Table of volume per atom and density for crystals that contain oxygen

For 20 crystals that contain oxygen, the volume per atom and density given below were calculated with CHGNet 0.3.0 using the chgnet package. Unlike the other quantities, the mean atomic mass is taken from the formula rather than calculated.

```
crystal      structure  mean atomic mass (u)  volume per atom (Å³)  density (g/cm³)
ZrHfO4           I-4m2                    56                14.511            6.364
ZrHfPb2O6         Pmm2                    78                14.931            8.676
ZrTiO4            R-3m                    34                10.429            5.389
MgCdO2          P4/mmm                    42                11.987            5.843
TaAlO4            Cmmm                    45                10.537            7.143
TeO3              R-3c                    44                11.985            6.082
Sr2ZrTiO6         Amm2                    41                13.841            4.923
Gd2SeO2          P-3m1                    85                18.480            7.646
Ti4AlInO2        P-6m2                    46                14.141            5.362
Li2TiWO6          Pmm2                    34                12.114            4.682
TiVO4            I-4m2                    27                11.649            3.868
MgCd3Sn4O8        P3m1                    60                17.053            5.869
TiO2              Pbcn                    27                10.550            4.190
Hf2WMoO10           Cm                    57                14.181            6.664
SrCaZrVO6         Pmmm                    37                13.127            4.628
BiFeO3             R3c                    63                12.836            8.094
CrAg2O2          P-3m1                    60                13.763            7.232
K2La2Zr3O10     I4/mmm                    46                15.729            4.904
Li2MgMn3O8        R-3m                    24                10.348            3.794
ScGaO3             R32                    33                11.001            4.911
```

Of the crystals listed, ZrHfPb2O6 has the highest density (8.676 g/cm³) and Li2MgMn3O8 the lowest density (3.794 g/cm³). Density and mean atomic mass tend to rise together, a higher density mostly going with a higher mean atomic mass. Although the density of ZrTiO4 is higher than that of K2La2Zr3O10 (5.389 g/cm³ against 4.904 g/cm³), its mean atomic mass is lower (34 u against 46 u). Although the atoms of K2La2Zr3O10 are heavier than those of ZrTiO4, each occupies 15.729 Å³ against 10.429 Å³, which makes K2La2Zr3O10 the less dense crystal. The density averages 7.235 g/cm³ among the 3 crystals that contain hafnium and 5.562 g/cm³ among the rest.